## Results for crystals of four elements: volume per atom, effective hole mass, minimum direct gap and formation energy

Here you'll find 12 crystals of four elements. For each, the volume per atom, effective hole mass, minimum direct gap and formation energy were calculated with PBEsol in VASP.

```
crystal      structure  volume per atom (Å³)  hole mass (mₑ)  minimum direct gap (eV)  formation energy (eV/atom)
Al3Ga3InSb7         Cm                 29.71             0.1                    0.456                     -0.1035
Mg2Zn3BeTe6       P3m1                 28.67             0.3                    1.492                     -0.4904
Al2Ga5InAs8         Cm                 23.39             0.1                    0.345                     -0.3084
MgZn2TeS2         P3m1                 23.16             0.3                    0.457                     -0.8208
LaIn2PO6         P-3m1                 14.08             2.8                    1.917                     -1.7088
LuY5Ta2O14        C2/m                 12.81             2.3                    3.469                     -3.4848
ScZn2InO5     P6_3/mmc                 12.51             1.0                    1.594                     -2.0742
YSc2In2N5           Cm                 12.39             0.5                    1.323                     -1.1183
LuScIn2N4         P2/m                 12.38             0.4                    1.982                     -0.9113
TaCoSn2O6        Fm-3m                 11.60             1.0                    0.719                     -1.6711
Mg4Si3GeN8          P1                 10.92             1.6                    4.028                     -1.1671
CaZrAl2O6          R32                  9.80             1.0                    3.722                     -3.1913
```

In most cases, the crystals with a larger volume per atom show a smaller minimum direct gap. LaIn2PO6 doesn't follow this tendency: its volume per atom is larger than that of TaCoSn2O6 (14.08 Å³ against 11.60 Å³), yet its minimum direct gap is larger (1.917 eV against 0.719 eV).